**Results for films with (001) faces: calculated ionisation energy, band gap and electron affinity**

The table below lists the ionisation energy, band gap and electron affinity of 10 films with (001) faces, calculated with PBEsol in GPAW. The crystal structures used in these calculations had previously been relaxed with r2SCAN.

| crystal | crystal structure | film | ionisation energy (eV) | band gap (eV) | electron affinity (eV) |
|---|---|---|---|---|---|
| AlN(001) | rock salt | 18.2 Å | 4.85 | 3.7 | 1.1 |
| BaGeO3(001) | P2_12_12_1 | 12.8 Å | 5.14 | 3.4 | 1.7 |
| NaI(001) | rock salt | 12.8 Å | 6.08 | 3.7 | 2.4 |
| MgSiO3(001) | C2/c | 7.4 Å | 5.85 | 3.0 | 2.8 |
| InCl(001) | Cmcm | 9.0 Å | 5.21 | 1.9 | 3.3 |
| SiO2(001) | P4_12_12 | 7.1 Å | 7.80 | 4.0 | 3.8 |
| Pb4TeSe2S(001) | C2/m | 21.3 Å | 4.91 | 0.6 | 4.3 |
| Ag2CO3(001) | P2_1/m | 4.9 Å | 5.72 | 1.4 | 4.3 |
| AgCl(001) | rock salt | 11.1 Å | 5.59 | 1.0 | 4.6 |
| AgReO4(001) | I4_1/a | 5.7 Å | 7.06 | 1.8 | 5.3 |

For most pairs of crystals in the table, the one with the larger band gap has the smaller electron affinity. One departure from the trend concerns SiO2(001) and BaGeO3(001). With 4.0 eV against 3.4 eV, SiO2(001) has the larger band gap, but its electron affinity (3.8 eV) is larger than that of BaGeO3(001) (1.7 eV). Of all entries, SiO2(001) has the largest band gap and Pb4TeSe2S(001) the smallest band gap, at 4.0 eV and 0.6 eV respectively. Taking separately the 3 crystals that contain silver, one finds a mean band gap of 1.4 eV for them and of 2.9 eV for the rest.